# Table of minimum direct gap and effective electron mass for crystals of space group P-4m2

Each row holds one of 11 crystals of space group P-4m2. The columns give minimum direct gap and effective electron mass. The values come from calculations with WC in FLEUR MaX-R8.1. The structures used here come from an earlier relaxation with PBEsol.

<table>
<tr><th>crystal</th><th>minimum direct gap (eV)</th><th>electron mass (mₑ)</th></tr>
<tr><td>ScAlN2</td><td>2.864</td><td>0.62</td></tr>
<tr><td>YAlN2</td><td>2.178</td><td>0.29</td></tr>
<tr><td>YGaN2</td><td>1.730</td><td>0.22</td></tr>
<tr><td>Al2AsP</td><td>1.338</td><td>0.29</td></tr>
<tr><td>ZrGeO4</td><td>1.075</td><td>0.26</td></tr>
<tr><td>MgHgS2</td><td>1.050</td><td>0.14</td></tr>
<tr><td>Ga2AsP</td><td>0.998</td><td>0.07</td></tr>
<tr><td>Cd2SeS</td><td>0.652</td><td>0.07</td></tr>
<tr><td>InAlSb2</td><td>0.451</td><td>0.03</td></tr>
<tr><td>Cd2TeSe</td><td>0.394</td><td>0.04</td></tr>
<tr><td>NaLiHgTe2</td><td>0.320</td><td>0.06</td></tr>
</table>

The minimum direct gap and the effective electron mass tend to rise together in this table. The tendency fails for InAlSb2 and NaLiHgTe2. The minimum direct gap is 0.451 eV for InAlSb2 and 0.320 eV for NaLiHgTe2. The effective electron mass is 0.03 mₑ for InAlSb2 and 0.06 mₑ for NaLiHgTe2, so that of InAlSb2 is smaller. The minimum direct gap ranges from 0.320 eV for NaLiHgTe2 to 2.864 eV for ScAlN2. Split the table by whether the crystals contain nitrogen. The 3 that do have a mean minimum direct gap of 2.257 eV. The others have a mean of 0.785 eV.